The table below covers 9 sulfur vacancies. Its columns give the defect formation energy, density of states near the Fermi level, outward shift of the neighbours and maximum shift of a host atom. None of these values was measured. They come from r2SCAN calculations in the unnamed code.

```
crystal     crystal structure                                                      defect  defect formation energy (eV)  DOS within 0.4 eV of the Fermi level (states/eV per atom)  mean outward shift of neighbours (Å)  max. shift of a host atom (Å)
Ni3S4                   Fd-3m                                 S vacancy, cell of 27 atoms                           0.6                                                      0.508                                 0.171                          0.437
Zr5S8                    R-3m                   S vacancy (3-fold site), cell of 25 atoms                           1.1                                                      0.453                                 0.000                          0.041
Re3SnTe4S4                R3m                  S vacancy (next to 2 Re), cell of 23 atoms                           2.8                                                      0.407                                 0.056                          1.096
Nb3S4                  P6_3/m                   S vacancy (6-fold site), cell of 27 atoms                           3.6                                                      0.465                                 0.014                          0.066
Cu3AsS4                 P-43m                                 S vacancy, cell of 31 atoms                           1.0                                                      0.325                                 0.392                          0.596
Ti3SeS5                     –            S vacancy (site 2 of 5), sheet, cell of 26 atoms                           2.2                                                      0.365                                 0.331                          0.346
CuAsS                    Pnma                                 S vacancy, cell of 23 atoms                           2.0                                                      0.074                                 0.264                          0.494
TaWMoS6                     –  S vacancy (next to 1 Mo and 2 Ta), sheet, cell of 26 atoms                           3.3                                                      0.368                                -0.024                          0.085
Ti2SeS                   Imm2                                 S vacancy, cell of 31 atoms                           4.9                                                      0.396                                 0.048                          0.067
```

The S vacancy in Cu3AsS4 has the largest outward shift of the neighbours in the table, at 0.392 Å. The S vacancy in TaWMoS6 has the smallest outward shift of the neighbours, at -0.024 Å. Crystals with a larger maximum shift of a host atom tend to have a larger outward shift of the neighbours as well.

Take the S vacancy in Re3SnTe4S4 and the S vacancy in Ti3SeS5. The maximum shift of a host atom of the S vacancy in Re3SnTe4S4 is larger, 1.096 Å against 0.346 Å. But its outward shift of the neighbours is smaller, 0.056 Å against 0.331 Å. Also look at the S vacancy in TaWMoS6 and the S vacancy in Nb3S4. With 0.085 Å, the S vacancy in TaWMoS6 has a larger maximum shift of a host atom than the S vacancy in Nb3S4, which has 0.066 Å. The outward shift of the neighbours does not follow. It is -0.024 Å for the S vacancy in TaWMoS6 and 0.014 Å for the S vacancy in Nb3S4. So the outward shift of the neighbours of the S vacancy in TaWMoS6 is smaller. The defects are neutral. Their energies are for atoms exchanged with the pure elements.